## Calculated band gap, bulk modulus and mean nearest-neighbour distance of crystals of space group Pbcn

Calculations with PBEsol in the unnamed code were made for 8 crystals of space group Pbcn, and the band gap, bulk modulus and mean nearest-neighbour distance obtained from them are listed below.

| crystal | band gap (eV) | bulk modulus (GPa) | mean nearest-neighbour distance (Å) |
|---|---|---|---|
| Sc2O3 | 3.609 | 190.8 | 2.058 |
| SnO2 | 1.251 | 183.1 | 2.041 |
| ZnF2 | 3.564 | 103.9 | 1.998 |
| NbAlO4 | 2.752 | 241.8 | 1.887 |
| GeO2 | 1.897 | 240.2 | 1.876 |
| TiO2 | 2.660 | 223.2 | 1.867 |
| Al2O3 | 5.496 | 242.5 | 1.864 |
| SiO2 | 5.628 | 309.4 | 1.769 |

The mean nearest-neighbour distance ranged from 1.769 Å for SiO2 to 2.058 Å for Sc2O3. In most cases, a crystal with a larger mean nearest-neighbour distance than another had a lower bulk modulus. This did not hold for Sc2O3 and ZnF2. The mean nearest-neighbour distance of Sc2O3 was larger (2.058 Å against 1.998 Å), while its bulk modulus was higher (190.8 GPa against 103.9 GPa). NbAlO4 and TiO2 also ran against the tendency. NbAlO4 had the larger mean nearest-neighbour distance, 1.887 Å against 1.867 Å, but its bulk modulus was higher, 241.8 GPa compared with 223.2 GPa. The mean nearest-neighbour distance increased step by step along the series SiO2 1.769 Å, GeO2 1.876 Å, SnO2 2.041 Å, in which one element moved down its group and nothing else changed.

Measured band gaps are usually larger than those calculated with PBEsol.